The table lists the density, formation energy and lattice parameter a of 10 crystals of space group P3, calculated with PET-OMat-S in UPET 0.3.1. The mean atomic mass is not a calculated result but follows directly from the chemical formula.

\begin{tabular}{lrrrr}
\hline
crystal & density (g/cm³) & formation energy (eV/atom) & mean atomic mass (u) & a (Å) \\
\hline
Ca3Ag3AsP2 & 5.2 & -0.767 & 65 & 7.14 \\
Ge7Sn5 & 5.3 & 0.052 & 92 & 7.51 \\
Sc3Al3GaIn4BN12 & 5.0 & -0.772 & 38 & 5.78 \\
TaSi5SnC5 & 5.6 & 0.376 & 42 & 5.81 \\
Hf3Ru3BiAs2 & 12.4 & -0.481 & 133 & 6.84 \\
Si5SnPbC5 & 5.4 & 0.356 & 44 & 5.82 \\
Si5GeSnC5 & 4.2 & 0.102 & 33 & 5.72 \\
Ni3SeS & 6.7 & -0.298 & 57 & 5.88 \\
ZrHf4Ta5Si6 & 11.2 & -0.613 & 117 & 7.71 \\
TaNbVN3 & 9.2 & -1.072 & 61 & 5.15 \\
\hline
\end{tabular}

The lattice parameter a ranges from 5.15 Å for TaNbVN3 to 7.71 Å for ZrHf4Ta5Si6. Where the mean atomic mass is higher, the lattice parameter a is usually larger too.

One departure from the trend concerns TaNbVN3 and TaSi5SnC5. The mean atomic mass is 61 u for TaNbVN3 and 42 u for TaSi5SnC5, while the lattice parameter a is 5.15 Å and 5.81 Å respectively, so the lattice parameter a of TaNbVN3 is smaller. The mean lattice parameter a is 5.78 Å for the 3 crystals that contain carbon and 6.57 Å for all other crystals in the table.